Distance to the site's neighbours and change in volume per atom of point defects in crystals that contain oxygen

The distance to the site's neighbours and change in volume per atom of 12 point defects in crystals that contain oxygen were calculated with HSE06, using the unnamed plane-wave code, and are collected in the table.

| crystal | crystal structure | defect | mean distance to neighbours (Å) | change in volume (%) |
|---|---|---|---|---|
| LiNbO2 | P6_3/mmc | 25% Se | 2.610 | 20.0 |
| BaSnO3 | cubic perovskite | 8.33% S | 2.369 | 6.5 |
| Ba3SnO | Pm-3m | S-doped, cell of 40 atoms | 2.959 | 3.7 |
| RuO2 | rutile | 12.5% Cd | 2.195 | 3.7 |
| BaNb4O6 | P4/mmm | Sb-doped, cell of 33 atoms | 2.228 | 2.9 |
| SiO2 | Ibam | 2.08% Se | 2.207 | 2.8 |
| GaAgO2 | R-3m | 25% Hg | 2.219 | 2.5 |
| NbAlO4 | C2/m | P-doped, cell of 48 atoms | 2.271 | 2.5 |
| InGaZnO4 | R3m | Pt-doped, cell of 28 atoms | 2.041 | 1.6 |
| Bi2O3 | P31c | 12.5% Cd | 2.297 | 1.6 |
| Sc6TeO12 | R-3 | Ga-doped, cell of 38 atoms | 2.078 | -0.6 |
| Y2Si2O7 | C2/m | 25% Sc | 2.143 | -3.3 |

S-doped Ba3SnO has the largest distance to the site's neighbours in the table (2.959 Å), and Pt-doped InGaZnO4 the smallest distance to the site's neighbours (2.041 Å). The data show a tendency for the change in volume per atom to be larger in crystals whose distance to the site's neighbours is larger. The tendency does not hold for Bi2O3 with 12.5% Cd relative to RuO2 with 12.5% Cd: with 2.297 Å against 2.195 Å, Bi2O3 with 12.5% Cd has the larger distance to the site's neighbours, but its change in volume per atom of 1.6 % is smaller than that of RuO2 with 12.5% Cd, 3.7 %.